### Antimony-doped crystals: calculated distance to the site's neighbours and change in volume per atom

Calculations were carried out with GPAW at the PBEsol level for 10 antimony-doped crystals. The distance to the site's neighbours and change in volume per atom obtained are listed below.

| crystal | crystal structure | defect | mean distance to neighbours (Å) | change in volume (%) |
|---|---|---|---|---|
| SiGe3Sn2N8 | Cm | Sb-doped, cell of 28 atoms | 2.094 | 3.5 |
| Si3Ge5Sn2 | I-4m2 | Sb-doped, cell of 30 atoms | 2.670 | 2.4 |
| MgCdTe2 | R3m | Sb-doped, −2% biaxial strain in the (0001) plane, cell of 28 atoms | 2.985 | 2.0 |
| SiGe3C | R3m | Sb-doped, cell of 40 atoms | 2.552 | 1.8 |
| YAs | rock salt | Sb-doped, cell of 32 atoms | 2.963 | 1.3 |
| Cs2PtH6 | Fm-3m | Sb-doped, cell of 36 atoms | 1.919 | 1.2 |
| Cd2TeSe | R3m | Sb-doped, −2.4% biaxial strain in the (0001) plane, cell of 28 atoms | 2.711 | 0.4 |
| Mn2SiS4 | Pnma | Sb-doped, cell of 28 atoms | 2.544 | 0.2 |
| Si3Sn | P3m1 | Sb-doped, cell of 36 atoms | 2.570 | 0.1 |
| Sn2SeS3 | Imm2 | Sb-doped, cell of 24 atoms | 2.669 | 0.0 |

Within this table, the distance to the site's neighbours shows no recognisable trend with the change in volume per atom. Among the crystals listed, the distance to the site's neighbours is largest for Sb-doped MgCdTe2, at 2.985 Å, and smallest for Sb-doped Cs2PtH6, at 1.919 Å.